## Table of calculated change in volume per atom, distance to the site's neighbours and substitution energy for indium-doped crystals that contain nitrogen

For 13 indium-doped crystals that contain nitrogen, the change in volume per atom, distance to the site's neighbours and substitution energy were calculated with SevenNet-l3i5. The calculations were performed with SevenNet 0.13.0, and the results are collected in the table.

| crystal | crystal structure | defect | change in volume (%) | mean distance to neighbours (Å) | substitution energy (eV) |
|---|---|---|---|---|---|
| Zr3SiGe2N8 | Imm2 | In-doped, cell of 28 atoms | 0.8 | 2.2555 | 4.63 |
| Sc3Ta3Al2N2 | Amm2 | In-doped, cell of 30 atoms | 0.8 | 3.0527 | 0.25 |
| BaHfN2 | P4/nmm | In-doped, cell of 32 atoms | 0.8 | 2.3029 | 4.84 |
| TaMo3N4 | P-3m1 | In-doped, cell of 32 atoms | 1.3 | 2.3413 | 2.33 |
| NbMoN2 | P-3m1 | In-doped, cell of 32 atoms | 1.6 | 2.4450 | 0.66 |
| ZnSiN2 | P3m1 | In-doped, cell of 36 atoms | 1.7 | 2.0982 | 1.01 |
| ScTiN2 | Pmmn | In-doped, cell of 32 atoms | 1.8 | 2.2482 | 5.00 |
| CrMo3N4 | P-3m1 | In-doped, cell of 32 atoms | 2.1 | 2.2569 | 2.39 |
| AlN | rock salt | In-doped, cell of 54 atoms | 2.4 | 2.1653 | 5.32 |
| AlBN2 | P-4m2 | In-doped, cell of 32 atoms | 3.1 | 2.0503 | 4.94 |
| SiGe4SnN8 | I-4 | In-doped, cell of 28 atoms | 3.5 | 2.1263 | 1.88 |
| Ge2SiN4 | I-42d | In-doped, cell of 28 atoms | 3.6 | 2.1132 | 1.75 |
| Si3Sn3N8 | P-6 | In-doped, cell of 28 atoms | 4.2 | 2.1100 | 3.79 |

The distances to the site's neighbours and changes in volume per atom in the table are broadly anticorrelated: crystals with a larger distance to the site's neighbours mostly show a smaller change in volume per atom. Counter to this tendency, the change in volume per atom of In-doped NbMoN2 (1.6 %) is larger than that of In-doped Zr3SiGe2N8 (0.8 %), even though the distance to the site's neighbours of In-doped NbMoN2 is larger (2.4450 Å vs 2.2555 Å). In-doped ZnSiN2 and In-doped SiGe4SnN8 have nearly the same distance to the site's neighbours (2.0982 Å and 2.1263 Å), but their changes in volume per atom differ clearly (1.7 % and 3.5 %). Of the crystals listed, In-doped Sc3Ta3Al2N2 has the largest distance to the site's neighbours (3.0527 Å) and In-doped AlBN2 the smallest distance to the site's neighbours (2.0503 Å).

Only neutral defects were considered, with energies referenced to the pure elements as the source and sink of atoms.